This table holds 9 films with (010) faces. The ionisation energy, minimum direct gap and surface energy shown for each were calculated with r2SCAN in VASP.

| crystal | crystal structure | film | ionisation energy (eV) | minimum direct gap (eV) | surface energy (J/m²) |
|---|---|---|---|---|---|
| CaH2(010) | Pnma | 5.4 Å | 4.74 | 3.96 | 0.747 |
| HfSiO4(010) | Cmmm | 13.1 Å | 7.50 | 2.20 | 1.427 |
| MgCd3O4(010) | Amm2 | 8.6 Å | 5.42 | 1.05 | 0.909 |
| Ag4TeSe(010) | Pc | 8.7 Å | 4.99 | 0.80 | 0.410 |
| GeSn2N4(010) | P2_1/m | 6.6 Å | 6.08 | 0.72 | 1.747 |
| OsP2(010) | Pnnm | 5.9 Å | 5.28 | 0.66 | 1.949 |
| In5AsP3N(010) | Imm2 | 8.2 Å | 5.10 | 0.58 | 0.677 |
| CdPbAsP(010) | Cc | 12.9 Å | 5.11 | 0.40 | 0.530 |
| SiGeSnN4(010) | P2_1/m | 4.7 Å | 5.98 | 0.33 | 2.197 |

A higher surface energy tends to come with a higher ionisation energy here, although the pattern is not strict. Compare CaH2(010) with CdPbAsP(010): with surface energy values of 0.747 J/m² and 0.530 J/m², the surface energy of CaH2(010) is higher. Its ionisation energy, however, is lower, at 4.74 eV against 5.11 eV. The same happens with OsP2(010) and HfSiO4(010). Although the surface energy of OsP2(010) is higher than that of HfSiO4(010) (1.949 J/m² and 1.427 J/m²), the ionisation energy of OsP2(010) is lower: 5.28 eV compared with 7.50 eV. Of all entries, SiGeSnN4(010) has the highest surface energy, at 2.197 J/m², and Ag4TeSe(010) the lowest, at 0.410 J/m².